## Computed distance to the site's neighbours and change in volume per atom of point defects in crystals that contain iridium

Below are the distance to the site's neighbours and change in volume per atom of 10 point defects in crystals that contain iridium, all calculated with PET-OMat-S using UPET.

| crystal | crystal structure | defect | mean distance to neighbours (Å) | change in volume (%) |
|---|---|---|---|---|
| CaIr2 | cubic Laves | Ni-doped, cell of 24 atoms | 2.649 | −0.86 |
| BaIn9Ir2 | P6/mmm | Fe-doped, cell of 24 atoms | 2.764 | −1.22 |
| Al2CoIr | P4/mmm | 6.25% Ga | 2.724 | 0.20 |
| IrRu4 | P-3m1 | 4.17% Mn | 2.666 | −0.59 |
| CaIrSi3 | I4mm | As-doped, cell of 25 atoms | 2.631 | 1.06 |
| NbIr3 | Cu3Au type | 8.33% Co | 2.738 | −1.47 |
| TaCo4Ir | F-43m | Zn-doped, cell of 24 atoms | 2.406 | 0.57 |
| YIr2Si2 | I4/mmm | Ge-doped, cell of 25 atoms | 2.480 | 0.74 |
| Ir3W | P6_3/mmc | Ni-doped, cell of 24 atoms | 2.726 | −0.84 |
| CrIr3 | Cu3Au type | Ti-doped, cell of 32 atoms | 2.730 | 0.57 |

At the top of the distance to the site's neighbours range is Fe-doped BaIn9Ir2 with 2.764 Å, and at the bottom is Zn-doped TaCo4Ir with 2.406 Å. Crystals with a larger change in volume per atom mostly have a smaller distance to the site's neighbours. An exception to this is Ti-doped CrIr3. Its change in volume per atom (0.57 %) is larger than that of Ni-doped CaIr2 (−0.86 %), yet its distance to the site's neighbours (2.730 Å) is larger than the 2.649 Å of Ni-doped CaIr2.